Using MACE-MPA-0 as implemented in MACE 0.3.16, the formation energy and transverse speed of sound of 14 crystals of space group P-3m1 were calculated. The results are shown below.

\begin{tabular}{lrr}
\hline
crystal & formation energy (eV/atom) & transverse speed of sound (km/s) \\
\hline
TiMo3N4 & -0.706 & 4.7 \\
Zr2SiN3 & -1.066 & 3.8 \\
Al3Co2Ir & -0.717 & 3.5 \\
NiRu2 & 0.143 & 3.5 \\
Th2ZrO6 & -3.816 & 3.2 \\
Al3RhIr2 & -1.008 & 3.0 \\
Sc3Sb2S & -1.203 & 2.9 \\
LaLu2YO6 & -3.704 & 2.9 \\
Ta3Nb3P4C2 & -0.529 & 2.7 \\
Y2CuAgO4 & -2.455 & 2.5 \\
Lu3Sb2S & -1.263 & 2.1 \\
CrRe2 & 0.207 & 2.0 \\
CdPb2S3 & -0.523 & 1.7 \\
Ag3I2Br & -0.357 & 1.2 \\
\hline
\end{tabular}

CrRe2 shows the highest formation energy in the table (0.207 eV/atom), while the lowest belongs to Th2ZrO6 (-3.816 eV/atom). No clear connection between the formation energy and the transverse speed of sound can be seen among these crystals. Among the 3 crystals that contain oxygen, the formation energy averages -3.325 eV/atom, while the others average -0.638 eV/atom.